### Point defects in crystals that contain zinc: computed substitution energy, distance to the site's neighbours and change in volume per atom

Below are 6 point defects in crystals that contain zinc with their substitution energy, distance to the site's neighbours and change in volume per atom. The values were calculated with PBE+D3(BJ), using SIESTA.

```
crystal   crystal structure                      defect  substitution energy (eV)  mean distance to neighbours (Å)  change in volume (%)
MgZn5O6                P31m  Cl-doped, cell of 36 atoms                       2.3                           2.4242                  4.04
Mg3Zn5O8               Imm2  Bi-doped, cell of 32 atoms                       5.4                           2.2925                  3.45
ZnO               rock salt  Sb-doped, cell of 54 atoms                       3.4                           2.2779                  3.04
ZnCd3O4               P-43m  Mg-doped, cell of 32 atoms                      -2.5                           2.0017                  0.03
Zn3CdO4                 R3m  Li-doped, cell of 32 atoms                       0.5                           1.9957                 -0.94
Mg3ZnO4               Pm-3m  Li-doped, cell of 32 atoms                      -0.1                           2.1484                 -1.11
```

On the whole, the change in volume per atom is larger where the substitution energy is higher. Bi-doped Mg3Zn5O8 and Cl-doped MgZn5O6 go against this. The substitution energy of Bi-doped Mg3Zn5O8 is higher (5.4 eV against 2.3 eV), but its change in volume per atom is smaller (3.45 % against 4.04 %). Of the crystals in the table, Bi-doped Mg3Zn5O8 has the highest substitution energy, 5.4 eV, and Mg-doped ZnCd3O4 the lowest substitution energy, -2.5 eV. Each defect is neutral, and its energy is taken relative to the pure elements with which atoms are exchanged.